## A comparison of minimum direct gaps in crystals that contain nitrogen

For this report, 9 crystals that contain nitrogen were studied. Their minimum direct gaps, as calculated with LAK in VASP 6.6.1, are shown in the table. The crystal structures used here had been relaxed beforehand with a different method, PBE. Unlike the other columns, the mean atomic mass was not calculated in the runs but simply worked out from the formula.

| crystal | mean atomic mass (u) | minimum direct gap (eV) |
|---|---|---|
| MgSiN2 (Pna2_1) | 20 | 5.392 |
| Al5GaN6 (Cm) | 24 | 4.620 |
| Ge2SiN4 (P2_1/m) | 33 | 3.616 |
| MgGeN2 (Pna2_1) | 31 | 3.504 |
| Al2Ga3N5 (I-4m2) | 33 | 3.162 |
| YAlInN3 (Imm2) | 45 | 1.966 |
| Y2Sc2GaN5 (R3m) | 41 | 1.770 |
| Y2InN3 (I4/mmm) | 56 | 1.476 |
| ScGaN2 (P4/mmm) | 36 | 0.853 |

On the whole, the minimum direct gap tends to be smaller where the mean atomic mass is higher. YAlInN3 and ScGaN2 go against this tendency. YAlInN3 has the higher mean atomic mass of the two (45 u against 36 u), but its minimum direct gap (1.966 eV) is larger than that of ScGaN2 (0.853 eV). The minimum direct gap ranges from 0.853 eV for ScGaN2 up to 5.392 eV for MgSiN2. If the table is split, the 3 crystals that contain yttrium give a mean minimum direct gap of 1.737 eV, and the remaining crystals give 3.525 eV.